Computed values of density, volume per atom and formation energy in crystals that contain nickel

The workflow computed density, volume per atom and formation energy for 12 crystals that contain nickel. It used PBE as the method and GPAW 26.7.0 as the program. The results are collected in the following table. The mean atomic mass is not a calculated result. It follows directly from the chemical formula.

| crystal | mean atomic mass (u) | density (g/cm³) | volume per atom (Å³) | formation energy (eV/atom) |
|---|---|---|---|---|
| TiCoNiSi6 (P3m1) | 37.1 | 4.3 | 14.31 | −0.38 |
| NiCuRh4S8 (F-43m) | 56.5 | 5.5 | 16.91 | −0.44 |
| CoNi2WSi8 (P2/m) | 48.7 | 5.7 | 14.19 | −0.18 |
| Al5Co4Ni (P4/m) | 42.9 | 6.0 | 11.79 | −0.59 |
| CoNiPtSi6 (I4mm) | 53.5 | 6.3 | 14.15 | −0.42 |
| NiAs (rock salt) | 66.8 | 7.5 | 14.87 | −0.02 |
| Co3Ni3Mo2 (P4mm) | 68.1 | 9.6 | 11.77 | 0.01 |
| Ni3IrSn4 (R3m) | 105.4 | 10.0 | 17.48 | −0.11 |
| NiCuAgBi (F-43m) | 109.8 | 10.5 | 17.35 | 0.27 |
| MnCoNiPb (F-43m) | 94.9 | 10.8 | 14.61 | 0.22 |
| Ni3Bi4 (C2/m) | 144.6 | 11.2 | 21.44 | 0.02 |
| TaNiWMo (F-43m) | 129.9 | 14.1 | 15.32 | 0.07 |

As a rule, the volume per atom is larger in crystals whose mean atomic mass is higher. Compare Co3Ni3Mo2 with TiCoNiSi6. The mean atomic mass is 68.1 u for Co3Ni3Mo2 and 37.1 u for TiCoNiSi6, so it is higher for Co3Ni3Mo2. The volume per atom is 11.77 Å³ for Co3Ni3Mo2 and 14.31 Å³ for TiCoNiSi6, which is smaller for Co3Ni3Mo2. Of the crystals in the table, 6 contain cobalt. Their mean volume per atom is 13.47 Å³. For the rest the mean is 17.23 Å³. The volume per atom ranges from 11.77 Å³ for Co3Ni3Mo2 to 21.44 Å³ for Ni3Bi4. Some of the crystals listed exist only on paper. These calculations cannot show whether all of them can be made.